Computed values: band gaps of crystals that contain tin

In this example, GPAW 26.7.0 and rSCAN were used to calculate the band gaps for 10 crystals that contain tin, and the results are collected in the table below. Before these calculations, the crystal structures had been relaxed with PBE+D3(BJ). Only the mean atomic mass is not calculated here. It is simply derived from the formula of each crystal.

```
crystal     structure  mean atomic mass (u)  band gap (eV)
Sn2TeSeS2        P3m1                 84.69          0.000
ZrSnTeSeS2       P3m1                 80.10          0.000
PtSn2          I4/mmm                144.17          0.000
ZrSn2Se2S4       P3m1                 68.31          0.801
HfSn2S6          C2/m                 67.59          0.836
SnSeS          P6_3mc                 76.58          0.902
SnSeS            P3m1                 76.58          1.030
Sn3SeS5          P3m1                 66.16          1.069
Sn3Se2S4        P-3m1                 71.37          1.073
Sn3SeS5            R3                 66.16          1.332
```

One trend stands out: when the band gap is larger, the mean atomic mass is in most cases lower. Exceptions do occur, such as SnSeS (P3m1) compared with ZrSn2Se2S4. With 1.030 eV against 0.801 eV, SnSeS (P3m1) has the larger band gap, but its mean atomic mass (76.58 u) is higher than that of ZrSn2Se2S4 (68.31 u).